## Crystals that contain zinc compared by band gaps

This table gives calculated band gaps of 18 crystals that contain zinc. The calculations were done with r2SCAN in GPAW. The crystal structures had been relaxed with PBE before these calculations. Mean atomic mass follows from the formula alone and is not a result of the calculations.

```
crystal     structure  mean atomic mass (u)  band gap (eV)
ZnCuS2          P-4m2                  48.3           0.00
ZnCo3F8          P2/m                  32.8           1.84
ZnBe2Al2Cu         Pm                  33.5           0.00
MgHfZn4         F-43m                  77.4           0.00
ZnSiBiP           R3m                  83.4           0.00
ZnPbSe2          P3m1                 107.6           0.96
Sr2ZnReO6       Fm-3m                  52.3           0.00
Na2ZnGe          Cmcm                  46.0           0.00
ZnCd3Te2S2         Pm                  90.2           0.62
Mg2ZnCdSe4       P4mm                  67.8           0.50
SrLaZnSbO6      F-43m                  51.0           2.72
BaZnAsF        P4/nmm                  74.2           0.59
ZnCdO2            R3m                  52.4           0.32
LiZnB2          P-6m2                  23.5           0.00
Y2ZnSe4        spinel                  79.9           0.69
YZnAlPd         F-43m                  71.9           0.00
MgZnRh4O8       F-43m                  45.0           1.22
MgZnTe2         P-4m2                  86.2           2.02
```

Knowing the mean atomic mass of a crystal in this table says little about its band gap.